### Computed mean nearest-neighbour distance and density for elemental crystals

The table lists the mean nearest-neighbour distance and density of 8 elemental crystals, calculated with PW91 in Quantum ESPRESSO 7.5.

```
crystal  structure  mean nearest-neighbour distance (Å)  density (g/cm³)
Be             hcp                               2.2087            1.893
Si         diamond                               2.3683            2.280
Si            Ia-3                               2.3358            2.519
Pd             fcc                               2.7890           11.520
Te          P3_221                               2.9184            6.156
Al             fcc                               2.8643            2.696
Pt             fcc                               2.8092           20.665
Si             R-3                               2.3668            2.550
```

On the whole, the mean nearest-neighbour distance rises with the density, though not in every case. An exception is Pd: its density is higher than that of Al (11.520 g/cm³ against 2.696 g/cm³), yet its mean nearest-neighbour distance is smaller (2.7890 Å against 2.8643 Å). A further exception is Pt. Its density of 20.665 g/cm³ is higher than that of Te (6.156 g/cm³), yet its mean nearest-neighbour distance of 2.8092 Å is smaller than the 2.9184 Å of Te. The mean nearest-neighbour distance ranges from 2.2087 Å for Be to 2.9184 Å for Te.

As PW91 usually overestimates volumes slightly, the resulting densities are slightly too low.